Let us work through a set of 9 films with (100) faces. Their minimum direct gap and surface energy were calculated with the unnamed code at the r2SCAN level and are listed below.

| crystal | crystal structure | film | minimum direct gap (eV) | surface energy (J/m²) |
|---|---|---|---|---|
| KAgSb2S4(100) | C2 | 13.6 Å | 1.78 | 0.1 |
| ThHfSi2O8(100) | I-4m2 | 3.4 Å | 4.34 | 1.0 |
| MgGa2SiN4(100) | I-42m | 9.1 Å | 0.37 | 3.5 |
| Cd3Hg2SeS4(100) | I-4m2 | 4.2 Å | 1.75 | 0.3 |
| LiGeBO4(100) | I-4 | 11.3 Å | 4.30 | 1.7 |
| BeCdSn2P4(100) | I-4 | 14.2 Å | 0.33 | 1.0 |
| Ca4P2O(100) | I4/mmm | 11.3 Å | 0.43 | 1.0 |
| NbGaO4(100) | I-4m2 | 7.6 Å | 3.60 | 0.7 |
| Sr2ZrTiO6(100) | I4/m | 5.7 Å | 4.05 | 1.1 |

If we sort by surface energy, MgGa2SiN4(100) comes out on top with 3.5 J/m² and KAgSb2S4(100) ends up last with 0.1 J/m². In this set of crystals, knowing the surface energy tells us little about the minimum direct gap.